This table covers 8 crystals that contain tin. It shows the density, bulk modulus and maximum zone-centre phonon frequency without LO shift of each. The values were computed with PET-OMat-S, using UPET.

| crystal | structure | density (g/cm³) | bulk modulus (GPa) | max. phonon at Γ, no LO shift (cm⁻¹) |
|---|---|---|---|---|
| CuAuSn2 | Pmma | 9.48 | 72 | 191.25 |
| PtSn2 | fluorite | 10.24 | 92 | 128.91 |
| Pd3Sn7 | Im-3m | 8.19 | 71 | 170.90 |
| Sn2Bi2Se5 | Cm | 6.35 | 31 | 151.50 |
| Al4Cu4PdSn | Cm | 6.38 | 104 | 370.27 |
| K2WSnO6 | Fm-3m | 5.98 | 154 | 855.33 |
| Al2AgSn2Sb | P-6m2 | 6.22 | 53 | 216.17 |
| Ge4SnTe4S | R3m | 5.66 | 30 | 226.00 |

K2WSnO6 has the highest maximum zone-centre phonon frequency without LO shift in the table, at 855.33 cm⁻¹. PtSn2 has the lowest, at 128.91 cm⁻¹. The maximum zone-centre phonon frequency without LO shift mostly falls as the density grows. A few crystals may break this pattern. Compare CuAuSn2 with Sn2Bi2Se5. The density is higher for CuAuSn2, at 9.48 g/cm³ against 6.35 g/cm³. The maximum zone-centre phonon frequency without LO shift of CuAuSn2, 191.25 cm⁻¹, is nevertheless higher than that of Sn2Bi2Se5, 151.50 cm⁻¹.